# Formation energy, density and volume per atom of crystals of three elements

Let me start with what is in the table: 18 crystals of three elements and their formation energy, density and volume per atom, each value from a VASP 6.6.1 calculation with PBE+D3(BJ).

| crystal | structure | formation energy (eV/atom) | density (g/cm³) | volume per atom (Å³) |
|---|---|---|---|---|
| TiSn4S10 | P-3m1 | -0.683 | 4.3 | 21.711 |
| CrSiTe3 | R-3 | -0.186 | 5.9 | 26.165 |
| PTeBr | P-6m2 | 0.325 | 5.6 | 23.702 |
| HfTeSe | Cm | -1.063 | 8.0 | 26.680 |
| HfWO4 | P-6m2 | -2.262 | 9.5 | 12.386 |
| Hf2TiSe6 | C2/m | -1.249 | 7.0 | 23.028 |
| InAgSn | half-Heusler | 0.133 | 7.3 | 25.806 |
| Ru2Br5Cl | Amm2 | -0.530 | 5.2 | 25.389 |
| Sn4As3P | Pm-3m | -0.097 | 6.6 | 22.914 |
| Bi6Te5Se | P3m1 | -0.226 | 8.3 | 32.860 |
| In4Se3S | C2/m | -0.500 | 5.3 | 28.761 |
| Bi8Te5Se | P2/m | -0.188 | 8.5 | 33.194 |
| In3Se2S | Cm | -0.511 | 5.2 | 28.309 |
| AlB3P4 | C2/m | 0.040 | 2.4 | 15.666 |
| SbAsS3 | Pmn2_1 | -0.277 | 4.4 | 22.286 |
| InB7N8 | P-6m2 | 0.129 | 2.9 | 10.765 |
| VMoS4 | Pmma | -0.982 | 4.5 | 16.758 |
| Ta3NbS8 | Imm2 | -1.174 | 6.7 | 18.368 |

There is no obvious connection in this table between the density of a crystal and its formation energy. A pair worth pointing out is Sn4As3P and Ta3NbS8, whose density is nearly equal at 6.6 g/cm³ and 6.7 g/cm³ while their formation energy clearly isn't, at -0.097 eV/atom and -1.174 eV/atom. Averaging the formation energy over the 3 crystals that contain hafnium gives -1.525 eV/atom. Over the others it gives -0.315 eV/atom. Of all the crystals here, PTeBr gives the highest formation energy, 0.325 eV/atom, and HfWO4 the lowest formation energy, -2.262 eV/atom.